**Results for point defects in crystals that contain zinc: defect formation energy and outward shift of the neighbours**

Each of the 11 point defects in crystals that contain zinc in the table has been treated with SevenNet-l3i5+D3(BJ) in SevenNet, and the defect formation energy and outward shift of the neighbours given there are the results of these calculations.

```
crystal     crystal structure                                                                               defect  defect formation energy (eV)  mean outward shift of neighbours (Å)
ZnO               zinc blende                                                          O vacancy, cell of 31 atoms                          1.16                                 -0.22
Zn3HgS4                 P-4m2  Zn vacancy (site 1 of 2), +1.2% biaxial strain in the (001) plane, cell of 31 atoms                          3.28                                 -0.18
Zn2CdS3                    R3                                           Zn vacancy (site 2 of 2), cell of 23 atoms                          3.73                                 -0.16
ZnCd2TeSe2                 Cm                                 Se vacancy (next to 2 Cd and 2 Zn), cell of 35 atoms                          2.73                                 -0.07
ScZnInO4                  R3m                                                  Sc-on-Zn antisite, cell of 28 atoms                         -4.25                                 -0.01
Zn3CdO4                  P3m1                                                         Cd vacancy, cell of 31 atoms                          4.25                                  0.05
Ti3Zn2O8                 R-3m                                                  Zn-on-Ti antisite, cell of 26 atoms                          8.01                                  0.08
ZnGa2O4                spinel                                                         Zn vacancy, cell of 27 atoms                          6.63                                  0.09
Rb2CaZnF6              P4/mmm                                                         Rb vacancy, cell of 29 atoms                          5.86                                  0.10
MgZn4O5                    Cm                                           Zn vacancy (site 3 of 4), cell of 29 atoms                          5.65                                  0.18
MgZnO2                     Cm                                           Mg vacancy (site 1 of 3), cell of 23 atoms                          8.35                                  0.21
```

The table shows a general tendency for the defect formation energy to rise with the outward shift of the neighbours, even if individual crystals depart from it. A comparison of the Sc-on-Zn antisite in ScZnInO4 with the Zn vacancy in Zn3HgS4 runs the other way. With -0.01 Å against -0.18 Å, the outward shift of the neighbours of the Sc-on-Zn antisite in ScZnInO4 is larger, while its defect formation energy, -4.25 eV against 3.28 eV, is lower. In the case of the Zn vacancy in MgZn4O5 and the Zn-on-Ti antisite in Ti3Zn2O8, the trend fails as well. With 0.18 Å, the outward shift of the neighbours of the Zn vacancy in MgZn4O5 is larger than that of the Zn-on-Ti antisite in Ti3Zn2O8 (0.08 Å), whereas the defect formation energy of the Zn vacancy in MgZn4O5, at 5.65 eV, is lower than the 8.01 eV of the Zn-on-Ti antisite in Ti3Zn2O8. No crystal in the table exceeds the Mg vacancy in MgZnO2 in defect formation energy (8.35 eV), and none falls below the Sc-on-Zn antisite in ScZnInO4 (-4.25 eV). Each defect is taken as neutral, and its energy is stated for atoms exchanged with the pure elements.